Calculated minimum direct gap and ionisation energy (method rVV10, code VASP) are tabulated for 6 films that contain silicon. The crystal structures had been relaxed beforehand with PBEsol.

```
crystal          crystal structure                    film  minimum direct gap (eV)  ionisation energy (eV)
Ti2SiO3(11-20)                   –  8 Å, Si at the surface                      0.4                   4.284
SiGe5C6(10-10)                P31m                   9.5 Å                      0.7                   4.654
SiGeSn(010)                     Cm         4.2 Å, H-capped                      1.9                   5.037
CdCu2SiTe4(100)              I-42m                  15.2 Å                      0.7                   5.269
In2Si2O7(110)                 C2/m                  15.6 Å                      2.4                   7.407
SiO2(110)                   rutile                  11.9 Å                      3.9                   8.079
```

A larger minimum direct gap mostly goes with a higher ionisation energy. The trend does not hold for SiGeSn(010) compared with CdCu2SiTe4(100). With a minimum direct gap of 1.9 eV against 0.7 eV, SiGeSn(010) still has the lower ionisation energy, 5.037 eV against 5.269 eV.